The table below lists the density of states near the Fermi level and work function of 16 films that contain aluminium, as calculated with PBE+rVV10L in VASP. The calculations use structures that had previously been relaxed with PBE.

```
crystal            crystal structure                     film  DOS within 0.2 eV of the Fermi level (states/eV per atom)  work function (eV)
Na2Mn3Al5Ge5(100)                  –  10 Å, Na at the surface                                                      0.492                2.35
TiAl4(001)                         –  10 Å, Al at the surface                                                      0.647                3.85
Al4CuRu(100)                  P4/nmm                    4.1 Å                                                      0.606                4.43
Zr9AlCd2(111)                      –   8 Å, Cd at the surface                                                      1.458                4.14
Al2NiPt(100)                  Pmn2_1                    8.3 Å                                                      0.453                4.82
Zr9AlTl2(111)                      –   8 Å, Tl at the surface                                                      1.698                4.18
MgAl(10-10)                     R-3m                    8.8 Å                                                      0.442                3.82
Al6Cu4Ag2Pt3(001)                  –  13 Å, Ag at the surface                                                      0.319                3.79
Mg2Zr9Al(111)                      –   8 Å, Mg at the surface                                                      1.576                4.19
AlCo(001)                      P2_13                    9.2 Å                                                      1.205                4.59
Al2CuIr(110)                    Cmme                   10.8 Å                                                      0.317                4.80
MnAlGe(100)                        –  10 Å, Mn at the surface                                                      0.531                4.63
Mn3Al5Fe2Ge5(100)                  –  10 Å, Fe at the surface                                                      0.537                4.57
TiAl3Pt(001)                       –  10 Å, Pt at the surface                                                      0.769                4.80
TiAl3Ga(001)                       –  10 Å, Ga at the surface                                                      0.647                4.12
Al2Cu2Pt(001)                      –  13 Å, Cu at the surface                                                      0.295                3.88
```

Zr9AlTl2(111) shows the highest density of states near the Fermi level in the table (1.698 states/eV per atom), while the lowest belongs to Al2Cu2Pt(001) (0.295 states/eV per atom). In this table, the density of states near the Fermi level and the work function show no clear relation. The density of states near the Fermi level of Al6Cu4Ag2Pt3(001), 0.319 states/eV per atom, lies close to that of Al2CuIr(110), 0.317 states/eV per atom. The work function, however, is 3.79 eV for Al6Cu4Ag2Pt3(001) and 4.80 eV for Al2CuIr(110).